## Calculation of electron affinity, ionisation energy, layer spacing and band gap for sheets that contain calcium

For 6 sheets that contain calcium, the electron affinity, ionisation energy, layer spacing and band gap were calculated with PBE+D3(BJ) using GPAW 26.7.0, and the values are given below.

| crystal | form | electron affinity (eV) | ionisation energy (eV) | layer spacing (Å) | band gap (eV) |
|---|---|---|---|---|---|
| CaMg2Cl6 | 2 layers | 2.7 | 8.1 | 5.8680 | 5.41 |
| CaCl2 | parallel, Cl over a deeper Cl | 2.5 | 8.1 | 5.7861 | 5.52 |
| CaMgCl4 | 2 layers | 2.8 | 8.1 | 5.8405 | 5.33 |
| CaCdBr4 | 2 layers | 4.1 | 7.4 | 6.3410 | 3.24 |
| CaMg2I6 | 2 layers | 2.8 | 6.4 | 6.8931 | 3.61 |
| CaCdCl4 | 2 layers | 4.0 | 8.0 | 5.8370 | 4.01 |

A tendency is seen for the band gap to fall as the electron affinity rises: a larger electron affinity mostly goes with a smaller band gap. One exception is given by CaCdCl4, whose electron affinity (4.0 eV) is larger than that of CaMg2I6 (2.8 eV) while its band gap (4.01 eV) is larger than that of CaMg2I6 (3.61 eV).